The table below gives the electron affinity, ionisation energy and band gap for 13 films that contain tellurium. All values were obtained from HSE06@PBE calculations carried out in GPAW. Prior to these calculations, the crystal structures were relaxed with PBEsol.

| crystal | crystal structure | film | electron affinity (eV) | ionisation energy (eV) | band gap (eV) |
|---|---|---|---|---|---|
| ZnCd3HgTe5(010) | Cm | 6.8 Å | 3.486 | 5.6 | 2.1 |
| Ge2TeS(010) | Cm | 9.9 Å | 3.958 | 4.9 | 1.0 |
| Ge3Te2S(010) | Cm | 6.1 Å | 4.070 | 4.9 | 0.8 |
| IrSbTe(100) | Pca2_1 | 6.4 Å | 4.378 | 5.2 | 0.8 |
| ZnBeTeS(010) | Cm | 7.7 Å | 3.026 | 6.2 | 3.2 |
| Ge3Sn2Te3S2(010) | Cm | 6.2 Å | 3.985 | 4.6 | 0.6 |
| SnPbTeSe(11-20) | R3m | 4.4 Å | 3.400 | 4.9 | 1.5 |
| MgZnTe2(11-20) | R3m | 8.8 Å | 3.090 | 6.0 | 2.9 |
| BaPbTe2(110) | – | 10 Å, Pb at the surface | 4.364 | 5.6 | 1.2 |
| Zn2TeS(11-20) | P3m1 | 4.0 Å | 2.630 | 6.5 | 3.9 |
| Na2Te(110) | antifluorite | 10.2 Å | 2.337 | 5.2 | 2.9 |
| Te8S(100) | C2 | 3.7 Å | 3.672 | 5.3 | 1.7 |
| CdPb3Te4(100) | C2/m | 7.3 Å | 3.709 | 4.5 | 0.8 |

- Among the crystals considered, IrSbTe(100) has the largest electron affinity (4.378 eV), whereas Na2Te(110) has the smallest electron affinity (2.337 eV).
- In general, the band gap decreases as the electron affinity increases, so that a larger electron affinity mostly goes with a smaller band gap.
- This trend is not without exceptions. BaPbTe2(110) has a larger electron affinity than CdPb3Te4(100) (4.364 eV against 3.709 eV), yet its band gap is larger (1.2 eV against 0.8 eV).
- For the 4 crystals that contain zinc, we obtain a mean electron affinity of 3.058 eV, while the rest average 3.764 eV.